### Calculated formation energy and minimum direct gap of crystals of space group Pmm2

The formation energy and minimum direct gap shown here for 14 crystals of space group Pmm2 were not measured but calculated, with PBE as implemented in CP2K 2026.2. Unlike the other columns, the mean atomic mass was derived from the formula of each crystal rather than calculated.

| crystal | formation energy (eV/atom) | minimum direct gap (eV) | mean atomic mass (u) |
|---|---|---|---|
| Hf3TiO8 | −3.39 | 2.8 | 59.3 |
| Zr2HfTiO8 | −3.29 | 2.3 | 44.7 |
| BaCaZr2O6 | −3.23 | 3.6 | 45.6 |
| Ba2ZrTiO6 | −3.18 | 2.7 | 51.0 |
| BaMgTi2O6 | −2.92 | 3.0 | 35.3 |
| BaSrHfPbO6 | −2.51 | 1.6 | 70.7 |
| BaSrZrPbO6 | −2.45 | 1.7 | 61.9 |
| ScTaSn2O6 | −2.33 | 2.2 | 55.9 |
| LaNbPb2O6 | −2.14 | 2.1 | 74.2 |
| ScTi2TlS6 | −1.23 | 0.7 | 53.7 |
| Zr3HfSe8 | −1.10 | 0.4 | 90.3 |
| BaPbAsBr | −0.86 | 1.0 | 124.8 |
| AlGaSbP | −0.29 | 0.3 | 62.4 |
| Ge8Te3Se3S2 | −0.16 | 0.6 | 79.1 |

Of the crystals in the table, BaCaZr2O6 had the largest minimum direct gap, at 3.6 eV, and AlGaSbP the smallest, at 0.3 eV. A tendency was apparent for the minimum direct gap to be smaller in crystals whose formation energy was higher. This did not hold for BaMgTi2O6 and Zr2HfTiO8. The formation energy of BaMgTi2O6, −2.92 eV/atom, exceeded that of Zr2HfTiO8, −3.29 eV/atom, but the minimum direct gap of BaMgTi2O6 was larger, at 3.0 eV against 2.3 eV. Another exception involved BaCaZr2O6 and Hf3TiO8. Although BaCaZr2O6 had the higher formation energy, at −3.23 eV/atom against −3.39 eV/atom for Hf3TiO8, its minimum direct gap of 3.6 eV was larger than the 2.8 eV found for Hf3TiO8.